We calculated the band gaps for 10 crystals that contain yttrium, using PBE in CP2K 2026.2, and collected the results in the table that follows. The mean atomic mass is just the formula worked out, not something the calculations produce. Band gaps calculated with PBE usually come out smaller than measured ones.

```
crystal     structure  band gap (eV)  mean atomic mass (u)
YAl3N4           Cmmm          1.741                  28.2
YAl2GaO6           R3          4.031                  30.9
YSc2AlN4          R3m          0.238                  32.7
YScAlInN4        Pmm2          1.396                  41.5
YAl2P          P6_222          0.000                  43.5
Y4P3F3           P2/m          0.151                  50.6
La3YO6           P3m1          3.909                  60.2
Y3Al3NiPd2        P-6          0.000                  68.8
CaY2Ge2        P4/mbm          0.000                  72.6
LuYBiAs           R3m          0.000                 136.9
```

On the whole, the larger the band gap, the lower the mean atomic mass, as a rule rather than without fail. The tendency does not hold for every pair. La3YO6 has the larger band gap (3.909 eV against 0.238 eV for YSc2AlN4), yet its mean atomic mass of 60.2 u is higher than that of YSc2AlN4, at 32.7 u.